**Results: elastic constant C44, mean nearest-neighbour distance, Poisson's ratio and Debye temperature of crystals of four elements**

This section reports the elastic constant C44, mean nearest-neighbour distance, Poisson's ratio and Debye temperature of 7 crystals of four elements. The values were calculated with the unnamed plane-wave code, using PBE.

```
crystal    structure  C44 (GPa)  mean nearest-neighbour distance (Å)  Poisson's ratio  elastic Debye temperature (K)
Ga4SbAsP2        R3m      35.01                               2.4385           0.2471                            323
K2RuMoO6      P4/mmm      92.14                               2.1002           0.2421                            658
HfAlWC           R3m      41.69                               2.3308           0.3138                            341
LaLuRh6B4     P6/mmm      93.03                               2.3622           0.2815                            452
YSc2AlN4         R3m     120.45                               2.2346           0.2391                            742
Al4SbAsP2        R3m      34.09                               2.4387           0.2564                            402
Sc2AlBiO6         R3      64.79                               2.0201           0.3207                            484
```

In general, the Debye temperature is lower where the mean nearest-neighbour distance is larger. A counterexample is YSc2AlN4, whose mean nearest-neighbour distance (2.2346 Å) is larger than that of Sc2AlBiO6 (2.0201 Å) but whose Debye temperature (742 K) is higher than the value for Sc2AlBiO6 (484 K). The smallest mean nearest-neighbour distance was calculated for Sc2AlBiO6, 2.0201 Å, whereas Al4SbAsP2 reaches the largest mean nearest-neighbour distance in the set, 2.4387 Å.